Crystals that contain sulfur, band gap and density

This entry collects band gap and density of 19 crystals that contain sulfur. We calculated everything with AM05, using VASP.

```
crystal     structure  band gap (eV)  density (g/cm³)
ThSbS          P4/nmm            0.0            8.861
CdHgS2           R-3m            0.0            7.731
AgHgSI           Pmma            1.2            6.720
PbSnS2           R-3m            0.0            6.539
ZrHf3S8         P-42m            0.8            6.189
ZrS            P4/nmm            0.0            5.931
Ge3TeSeS         P3m1            0.4            5.614
La4Se3S2O2       Amm2            1.0            5.423
Zn4TeSe2S          Pm            0.7            5.204
Ge3SnS4          C2/m            0.0            4.748
ZnS            P6_3mc            2.2            4.171
ZnGa2S4           I-4            2.4            3.805
Al2NiS4          C2/m            0.2            3.587
ScCuS2          I-42d            1.1            3.506
Mg4TeSe2S          Pm            1.9            3.184
Mg2TeS             Cm            2.0            3.121
Mg6TeSeS4        P3m1            1.3            2.667
MgS          wurtzite            3.4            2.059
LiAlS2          I-42d            3.5            2.049
```

In most cases the crystal with the larger band gap has the lower density. Compare AgHgSI with Ge3SnS4: band gap is 1.2 eV and 0.0 eV, density is 6.720 g/cm³ and 4.748 g/cm³. So AgHgSI has the larger band gap but the higher density. The 4 crystals that contain magnesium have a mean density of 2.758 g/cm³. For the others the mean is 5.339 g/cm³. ThSbS comes out with the highest density, 8.861 g/cm³. The lowest density belongs to LiAlS2, at 2.049 g/cm³.

Usually the band gaps from AM05 fall below the measured ones.